### Computed density of states near the Fermi level and maximum atomic spin moment of crystals that contain gold

The table below lists the density of states near the Fermi level and maximum atomic spin moment of 6 crystals that contain gold, calculated with PW91 in SIESTA. Before these calculations, all structures were relaxed with PBE. Unlike the other columns, the mean atomic mass came directly from the composition.

| crystal | structure | DOS within 0.2 eV of the Fermi level (states/eV per atom) | max. spin moment of an atom (μB) | mean atomic mass (u) |
|---|---|---|---|---|
| MnAlAu2 | Heusler | 0.398 | 4.02 | 119.0 |
| ZrMnInAu | P4mm | 0.734 | 3.25 | 114.5 |
| Fe2Co3Au3 | Pmmm | 0.820 | 3.03 | 109.9 |
| ZnFeNiAu | Pmm2 | 0.872 | 2.85 | 94.2 |
| Ni3Au | Fm-3m | 1.425 | 0.59 | 93.3 |
| V6AuSi | Pm-3 | 1.822 | 0.00 | 66.3 |

The highest density of states near the Fermi level in the table belonged to V6AuSi, at 1.822 states/eV per atom, and the lowest to MnAlAu2, at 0.398 states/eV per atom. Ordering the table by density of states near the Fermi level and by maximum atomic spin moment gave two sequences that were exact reverses of each other.